**A computational survey of minimum direct gap, effective hole mass and density in crystals that contain oxygen**

Using r2SCAN+D3(BJ) within VASP, we calculated the minimum direct gap, effective hole mass and density of 14 crystals that contain oxygen. The results are collected in the table.

```
crystal            minimum direct gap (eV)  hole mass (mₑ)  density (g/cm³)
AuHO (Aem2)                          0.687           0.402             9.59
Hg2SO4 (P2/c)                        3.099           0.512             7.10
LiLa4AuO8 (Cmmm)                     2.083           4.514             7.24
CO2 (Pnma)                           7.348           3.577             1.79
Ba2PbO4 (Pbam)                       2.055           1.792             7.31
Sr2PbO4 (Pbam)                       2.055           2.504             6.79
NbCl3O (P4_2/mnm)                    2.848           1.873             3.16
Ge2CO2 (I-4m2)                       1.967           0.640             5.37
Bi4Te3O3 (R3m)                       1.005           0.253             8.70
H2O (P4_2nm)                         6.466           2.288             1.69
LaCuSeO (P4/nmm)                     1.854           0.656             6.95
AlGaO3 (R3m)                         2.710           0.903             4.79
HO (P4_12_12)                        5.125           5.357             1.95
AsPO4 (Pnma)                         5.494           3.458             3.79
```

The minimum direct gap generally runs counter to the density, being smaller in crystals whose density is higher. This tendency is not without exceptions. Although Hg2SO4 has the higher density (7.10 g/cm³ against 5.37 g/cm³ for Ge2CO2), its minimum direct gap of 3.099 eV is larger than that of Ge2CO2, 1.967 eV. Another deviation is found for Ba2PbO4 relative to LaCuSeO. Despite a higher density (7.31 g/cm³ versus 6.95 g/cm³), Ba2PbO4 has a minimum direct gap of 2.055 eV, which is larger than the 1.854 eV obtained for LaCuSeO. The highest density in the table, 9.59 g/cm³, belongs to AuHO, and the lowest, 1.69 g/cm³, to H2O.